# Crystals that contain platinum: mean nearest-neighbour distance and maximum zone-centre phonon frequency without LO shift

The table below lists the mean nearest-neighbour distance and maximum zone-centre phonon frequency without LO shift of 8 crystals that contain platinum, all calculated with SevenNet-0 in SevenNet.

| crystal | mean nearest-neighbour distance (Å) | max. phonon at Γ, no LO shift (cm⁻¹) |
|---|---|---|
| GaAg2Pt (F-43m) | 2.779 | 147 |
| Pt2Ru3 (I4/mmm) | 2.727 | 172 |
| Cu3Pt (Cu3Au type) | 2.630 | 215 |
| MnFeCoPt (Pmmm) | 2.577 | 227 |
| TiNi2Pt (Heusler) | 2.573 | 178 |
| PdPtS2 (P-3m1) | 2.526 | 255 |
| Fe2Ni5Pt (Pmmm) | 2.488 | 249 |
| Co3Pt2Si3Ge2 (P3m1) | 2.367 | 344 |

The mean nearest-neighbour distance runs from 2.367 Å for Co3Pt2Si3Ge2 up to 2.779 Å for GaAg2Pt. As a rule, though with exceptions, the mean nearest-neighbour distance is smaller where the maximum zone-centre phonon frequency without LO shift is higher. Cu3Pt and TiNi2Pt go against this. Cu3Pt has the higher maximum zone-centre phonon frequency without LO shift of the two (215 cm⁻¹ against 178 cm⁻¹), yet its mean nearest-neighbour distance is larger: 2.630 Å against 2.573 Å.